## Crystals of two elements, density, density of states near the Fermi level, Fermi velocity and band gap

The table below lists 8 crystals of two elements with their density, density of states near the Fermi level, Fermi velocity and band gap. All values were calculated with RPBE+D3 in GPAW.

| crystal | structure | density (g/cm³) | DOS within 0.2 eV of the Fermi level (states/eV per atom) | mean Fermi velocity (×10⁵ m/s) | band gap (eV) |
|---|---|---|---|---|---|
| GaP | rock salt | 4.9 | 0.553 | 7.843 | 0.00 |
| In2Au | antifluorite | 9.6 | 0.357 | 11.362 | 0.00 |
| GaSe | rock salt | 5.9 | 0.433 | 9.347 | 0.00 |
| Ga2Au | antifluorite | 9.6 | 0.318 | 11.243 | 0.00 |
| Al2Au | antifluorite | 7.7 | 0.302 | 10.946 | 0.00 |
| GaSe | zinc blende | 4.2 | 0.716 | 4.141 | 0.00 |
| InSe | zinc blende | 4.5 | 0.592 | 4.787 | 0.00 |
| SiC | WC type | 3.7 | 0.285 | 10.804 | 0.00 |

A similar Fermi velocity does not guarantee a similar density. Al2Au and SiC have 10.946 ×10⁵ m/s and 10.804 ×10⁵ m/s, but 7.7 g/cm³ and 3.7 g/cm³. Crystals with a higher Fermi velocity mostly have a higher density as well. This does not hold for SiC and GaP. The Fermi velocity of SiC is higher (10.804 ×10⁵ m/s against 7.843 ×10⁵ m/s), but its density of 3.7 g/cm³ is lower than the 4.9 g/cm³ of GaP. Splitting the table helps here: the 3 crystals that contain gold have an average density of 9.0 g/cm³, the other crystals one of 4.6 g/cm³.